We calculated the maximum atomic spin moment and maximum gap near the Fermi level of 9 point defects in crystals that contain gallium with RPBE, using SIESTA, and collected the results in the table below. Before these calculations, all structures were relaxed with PBEsol.

```
crystal     crystal structure                                      defect  max. spin moment of an atom (μB)  max. gap near the Fermi level (eV)
MnGa2S4                   I-4  Ga vacancy (site 2 of 2), cell of 34 atoms                             4.474                               0.291
Ga5InN6                    R3                  Ni-doped, cell of 24 atoms                             1.706                               0.211
GaAlN2                   P3m1  Al vacancy (site 2 of 2), cell of 31 atoms                             0.700                               1.517
GaInN2                 Pmc2_1                In vacancy, cell of 31 atoms                             0.580                               0.302
AlGaO3                     Cm  Ga vacancy (6-fold site), cell of 29 atoms                             0.522                               3.321
ScAl3Ga2N6                 Cm   N vacancy (site 3 of 6), cell of 35 atoms                             0.310                               1.559
Al2GaN3                  P3m1                  Cd-doped, cell of 24 atoms                             0.293                               2.180
InGaZnO4                  R3m                  Cd-doped, cell of 28 atoms                             0.232                               1.194
Al5GaN6                  P31m                                    6.67% Cd                             0.199                               3.183
```

The maximum atomic spin moment and the maximum gap near the Fermi level mostly move in opposite directions here. A crystal with a larger maximum atomic spin moment usually has a smaller maximum gap near the Fermi level. For the Ga vacancy in AlGaO3 against Cd-doped InGaZnO4 it works the other way: the larger maximum atomic spin moment belongs to the Ga vacancy in AlGaO3 (0.522 μB against 0.232 μB), but the maximum gap near the Fermi level of the Ga vacancy in AlGaO3 is larger (3.321 eV against 1.194 eV).